Using HSE06 in VASP, we calculated the band gaps of 20 crystals that contain germanium, and the results are listed below. Before these calculations, the crystal structures were relaxed with r2SCAN. The column for mean atomic mass is taken from the formula of each crystal, not from the calculations.

```
crystal,band gap (eV),mean atomic mass (u)
Mg2Hg2GePb3As8 (C2),0.00,109
ZnAg2GeTe4 (I-4),0.87,108
Ta3SiGe4 (P-43m),0.00,108
ZnAg2GeTe2Se2 (P1),1.06,96
GeSn (Pmma),0.00,96
Ga4GeSb2Te (Cm),0.29,90
Cd2GeSnAs4 (Aem2),0.00,89
Ge3TeSe2 (C2/c),0.45,84
Zn2Cu4GeSnSe8 (Amm2),0.70,76
CuAgHgGeS4 (Ama2),0.00,72
Ge5C (P3m1),0.00,63
HfGe2N4 (I-42d),3.79,54
ZrHf2GeO8 (P2),5.57,54
MgGeAsP (I2_12_12_1),1.98,51
Ge3SnS8 (C2),3.35,49
HfIn4Si2GeO14 (Cm),4.23,45
GeO (Cmce),2.86,44
Zr2TiGeO8 (I-4),4.91,36
TiGeO3 (Amm2),2.99,34
Ga2SiGeO7 (Cm),4.76,32
```

On the whole, band gap and mean atomic mass pull in opposite directions here: where the band gap is larger, the mean atomic mass is usually lower. Exceptions exist. For ZnAg2GeTe4, the band gap is 0.87 eV and the mean atomic mass 108 u, for CuAgHgGeS4 they are 0.00 eV and 72 u, so the band gap of ZnAg2GeTe4 is larger while its mean atomic mass is higher. On average, the band gap is 4.22 eV for the 6 crystals that contain oxygen, and 0.89 eV for the others.